Crystals of space group I4/mmm: computed formation energy and density of states near the Fermi level

Below are 8 crystals of space group I4/mmm with their formation energy and density of states near the Fermi level. The values were calculated with PBE, using VASP 6.6.1. For completeness: the mean atomic mass is derived from the formula alone.

```
crystal     mean atomic mass (u)  formation energy (eV/atom)  DOS within 0.2 eV of the Fermi level (states/eV per atom)
SnBi4                        191                      0.1234                                                       0.62
GeBi4                        182                      0.1869                                                       0.59
ZnGa2Ir2                     118                     −0.1091                                                       0.50
HfVGe                        101                     −0.6090                                                       0.51
Ca2CuI2Cl4                    60                     −1.4709                                                       0.22
Si2As2O                       44                     −0.5565                                                       0.24
Nb2V3C5                       40                     −0.4789                                                       0.55
Li2Zn                         26                     −0.1189                                                       0.39
```

On the whole, the density of states near the Fermi level is higher where the formation energy is higher. ZnGa2Ir2 and Nb2V3C5 go against this. The formation energy of ZnGa2Ir2 is higher (−0.1091 eV/atom against −0.4789 eV/atom), but its density of states near the Fermi level is lower (0.50 states/eV per atom against 0.55 states/eV per atom). The same kind of exception occurs for Li2Zn and HfVGe. Although Li2Zn has the higher formation energy of the two (−0.1189 eV/atom against −0.6090 eV/atom), its density of states near the Fermi level is lower: 0.39 states/eV per atom against 0.51 states/eV per atom. The density of states near the Fermi level ranges from 0.22 states/eV per atom for Ca2CuI2Cl4 to 0.62 states/eV per atom for SnBi4.